This section reports maximum shift of a host atom and outward shift of the neighbours of 12 point defects in crystals that contain iridium, computed with MACE-MPA-0 in MACE.

| crystal | crystal structure | defect | max. shift of a host atom (Å) | mean outward shift of neighbours (Å) |
|---|---|---|---|---|
| NiPd2IrGe2 | P2_1/m | Pd-on-Ge antisite (next to 3 Ir, 1 Ni and 5 Pd), cell of 24 atoms | 0.325 | 0.07 |
| CaIrO3 | Cmcm | Ca vacancy, cell of 29 atoms | 0.195 | 0.07 |
| Ir3SnO8 | P2/m | Sn-on-Ir antisite (site 2 of 2), cell of 24 atoms | 0.116 | 0.06 |
| NiIrAs | P4/nmm | Ir-on-Ni antisite, cell of 24 atoms | 0.082 | 0.05 |
| Rh3IrO8 | C2/m | O vacancy (site 3 of 3), cell of 23 atoms | 0.062 | 0.02 |
| IrRu | P4/mmm | Ir-on-Ru antisite, cell of 32 atoms | 0.008 | 0.01 |
| IrMo | WC type | Ir-on-Mo antisite, cell of 36 atoms | 0.018 | -0.01 |
| Ir2P | antifluorite | Ir vacancy, cell of 23 atoms | 0.039 | -0.03 |
| TiAlIr2 | P4/mmm | Ir vacancy, cell of 31 atoms | 0.111 | -0.04 |
| PaIr3 | P4/mmm | Ir-on-Pa antisite, +2.4% biaxial strain in the (001) plane, cell of 32 atoms | 0.081 | -0.08 |
| Ti4Ni3IrSi4 | Pm | Ni vacancy (site 1 of 3), cell of 23 atoms | 0.166 | -0.14 |
| Ir3RuO8 | Cmmm | O vacancy (site 1 of 3), cell of 23 atoms | 0.195 | -0.16 |

Within this set, the maximum shift of a host atom does not follow the outward shift of the neighbours in any evident way. Splitting the table by whether the crystals contain nickel gives mean maximum shifts of a host atom of 0.191 Å for those 3 crystals and 0.092 Å for the others. The largest maximum shift of a host atom in the table belongs to the Pd-on-Ge antisite in NiPd2IrGe2 (0.325 Å), the smallest to the Ir-on-Ru antisite in IrRu (0.008 Å).